The table lists the densities of states near the Fermi level of 7 crystals of space group Fmmm, as calculated with r2SCAN+rVV10 in VASP. The crystal structures had previously been relaxed with PBE. The column of mean atomic mass is taken from the formulae and does not depend on the calculations.

```
crystal  DOS within 0.2 eV of the Fermi level (states/eV per atom)  mean atomic mass (u)
VRe4                                                           0.9                 159.2
VW4                                                            0.4                 157.3
TiW2                                                           0.9                 138.5
Ti3W4                                                          1.1                 125.6
VMo4                                                           0.5                  86.9
TiMo2                                                          1.0                  79.9
CaCo2CO                                                        0.5                  37.2
```

Within this set, the density of states near the Fermi level gives no clear indication of the mean atomic mass. For the 3 crystals that contain titanium, the mean density of states near the Fermi level amounts to 1.0 states/eV per atom. For all others it is 0.6 states/eV per atom. With 1.1 states/eV per atom, the density of states near the Fermi level of Ti3W4 is the highest in the table. That of VW4, 0.4 states/eV per atom, is the lowest.